Below are the longitudinal speed of sound, static permittivity and Young's modulus of 14 crystals that contain tellurium. They were calculated with VASP 6.6.1, using PBE.

| crystal | longitudinal speed of sound (km/s) | static relative permittivity | Young's modulus (GPa) |
|---|---|---|---|
| K8Te3Se (Pm-3m) | 3.102 | 6.37 | 18.20 |
| SrLi3ScTe4 (P-43m) | 3.252 | 9.83 | 18.65 |
| KNa3Te2 (P-4m2) | 3.090 | 9.35 | 18.70 |
| MgTe (zinc blende) | 3.727 | 7.97 | 33.45 |
| NaLiTe (P4/nmm) | 3.523 | 11.17 | 35.73 |
| Na2TeO4 (Fddd) | 3.869 | 8.47 | 39.33 |
| Mg6TeSe5 (P3m1) | 4.370 | 7.56 | 40.49 |
| Mg5Te2SeS2 (I-4m2) | 4.548 | 7.65 | 40.94 |
| BaTe (rock salt) | 3.198 | 13.25 | 41.69 |
| Y2Te2S (P-6m2) | 3.902 | 16.38 | 43.29 |
| Li2Te (antifluorite) | 3.876 | 8.64 | 45.20 |
| MgTe (rock salt) | 4.306 | 25.99 | 75.88 |
| Li2SnTeO6 (R3) | 6.622 | 14.88 | 211.89 |
| LiNbTeO6 (R3) | 6.752 | 29.87 | 215.60 |

Of all entries, the static permittivity of LiNbTeO6 was highest (29.87), and that of K8Te3Se was lowest (6.37). Crystals with a higher static permittivity mostly had a higher Young's modulus as well. SrLi3ScTe4 was an exception when compared with Mg6TeSe5. Its static permittivity was higher, 9.83 against 7.56, and yet its Young's modulus was lower, 18.65 GPa against 40.49 GPa. The mean static permittivity was 7.19 for the 3 crystals that contain selenium, and 14.16 for the rest.